For 11 crystals of three elements, the minimum direct gap and maximum zone-centre phonon frequency without LO shift were computed with VASP 6.6.1 using SOGGA. The values are collected in the table below.

\begin{tabular}{lrr}
\hline
crystal & minimum direct gap (eV) & max. phonon at Γ, no LO shift (cm⁻¹) \\
\hline
MgCdO2 (P4/nmm) & 1.46 & 555.4 \\
BaTiO3 (R-3) & 3.61 & 683.2 \\
LiTaO3 (cubic perovskite) & 3.05 & 616.0 \\
LaScO3 (P-6m2) & 1.90 & 650.2 \\
SrTiO3 (R-3) & 3.72 & 689.9 \\
BaTiO3 (P4mm) & 2.13 & 504.0 \\
TaAgO3 (cubic perovskite) & 2.13 & 568.6 \\
RbTaO3 (cubic perovskite) & 2.46 & 489.7 \\
LaLuO3 (P-6m2) & 1.98 & 626.0 \\
MgTiO3 (R-3) & 3.62 & 702.6 \\
LiNbO2 (P6\_3/mmc) & 1.68 & 708.3 \\
\hline
\end{tabular}

The minimum direct gap gives little indication of the maximum zone-centre phonon frequency without LO shift here. Within this set, SrTiO3 shows the largest minimum direct gap and MgCdO2 the smallest. Taken together, the 4 crystals that contain titanium reach a mean minimum direct gap of 3.27 eV. For the remaining crystals the mean is 2.09 eV.